Computed density of states near the Fermi level and Fermi velocity of crystals with the fcc structure

For 9 crystals with the fcc structure, the density of states near the Fermi level and Fermi velocity were calculated with WC+SOC using Elk, and the results are collected in the table. Structural relaxation had been carried out earlier with PBE, and the relaxed structures were used as given.

```
crystal  DOS within 0.2 eV of the Fermi level (states/eV per atom)  mean Fermi velocity (×10⁵ m/s)
Ag                                                           0.282                          13.840
Sb                                                           0.706                          13.214
Au                                                           0.313                          12.537
Ru                                                           1.092                           6.651
Ta                                                           1.347                           5.117
Pt                                                           1.665                           3.829
Co                                                           1.198                           3.615
Ti                                                           1.725                           3.397
Ni                                                           1.708                           2.769
```

Across the table, the density of states near the Fermi level was generally lower for crystals whose Fermi velocity was higher. Sb did not follow this tendency. Its Fermi velocity was higher than that of Au (13.214 ×10⁵ m/s against 12.537 ×10⁵ m/s), yet its density of states near the Fermi level was higher, at 0.706 states/eV per atom against 0.313 states/eV per atom.